The table lists the density, transverse speed of sound and Young's modulus of 12 crystals that contain antimony, all calculated with PET-MAD-S 1.6 in UPET 0.3.1.

```
crystal       structure  density (g/cm³)  transverse speed of sound (km/s)  Young's modulus (GPa)
InCu2Sb           P-6m2             8.07                             1.796                     71
In5Sb4As            R3m             5.62                             1.970                     56
GaIn2Sb3           Imm2             5.60                             2.046                     60
In2SbP              R3m             5.27                             2.093                     61
Cu3SbS4            Amm2             4.89                             2.112                     59
LaSb          rock salt             6.17                             2.202                     74
GaIn3Sb2P2         Fmm2             5.24                             2.280                     70
SrZrSb2            R-3m             5.79                             2.301                     77
PtSbAs            P2_13            10.52                             2.472                    162
Ga2In2SbP3         Fmm2             4.87                             2.675                     88
Al5Ga3Sb4As4         Cm             4.44                             2.680                     81
InSbS2O2           Cmmm             5.29                             2.765                    105
```

As the transverse speed of sound goes up, the Young's modulus mostly goes up with it. Cu3SbS4 breaks this: its transverse speed of sound is higher than that of InCu2Sb, 2.112 km/s against 1.796 km/s, yet its Young's modulus is lower, 59 GPa against 71 GPa. The Young's modulus spans from In5Sb4As, at 56 GPa, to PtSbAs, at 162 GPa.